Calculations with r2SCAN+rVV10 in VASP 6.6.1 gave the band gaps of the 6 crystals of space group I4/mmm that contain oxygen listed here. The geometries used here came from an earlier relaxation with r2SCAN. Mean atomic masses were taken from the composition given by each formula and were not part of the calculated results.

| crystal | band gap (eV) | mean atomic mass (u) |
|---|---|---|
| Sr4Bi2O | 1.23 | 112.1 |
| Sr4P2O | 1.51 | 61.2 |
| Sr4Sb2O | 1.30 | 87.1 |
| La2SbO2 | 0.00 | 86.3 |
| Sr3Hf2O7 | 4.26 | 61.0 |
| Sr4As2O | 1.51 | 73.8 |

The crystals with the larger band gap generally had the lower mean atomic mass. The tendency did not hold for Sr4Bi2O and La2SbO2. With a larger band gap (1.23 eV against 0.00 eV), Sr4Bi2O nevertheless had the higher mean atomic mass of the two (112.1 u against 86.3 u). Sr3Hf2O7 showed the largest band gap in the table (4.26 eV), while the smallest band gap, 0.00 eV, was found for La2SbO2.